This table collects calculated minimum direct gaps for 9 crystals that contain germanium. The calculations used G0W0@PBE and were carried out in VASP 6.6.1. Geometries come from a prior relaxation with PBEsol. Unlike the other columns, the mean atomic mass follows from the formula alone.

| crystal | minimum direct gap (eV) | mean atomic mass (u) |
|---|---|---|
| GeSnTe2 (Cm) | 0.378 | 112 |
| CsGeI2Br (Pmmm) | 2.448 | 108 |
| HfGeO4 (P-42_1m) | 4.309 | 53 |
| SiGe3 (Pmn2_1) | 0.621 | 61 |
| Si4GeSn (I-4m2) | 0.762 | 51 |
| Cs2Ge2I3Br3 (Cm) | 0.963 | 103 |
| Si2Ge (I-4m2) | 1.079 | 43 |
| GeO2 (P3_121) | 6.025 | 35 |
| ZrGeO4 (I-4m2) | 5.233 | 38 |

As a rule, the mean atomic mass falls as the minimum direct gap rises, although individual crystals deviate. CsGeI2Br is an exception to this: its minimum direct gap is larger than that of Si4GeSn (2.448 eV against 0.762 eV), yet its mean atomic mass is higher (108 u against 51 u). GeO2 shows the largest minimum direct gap in the table (6.025 eV). The smallest minimum direct gap belongs to GeSnTe2 (0.378 eV).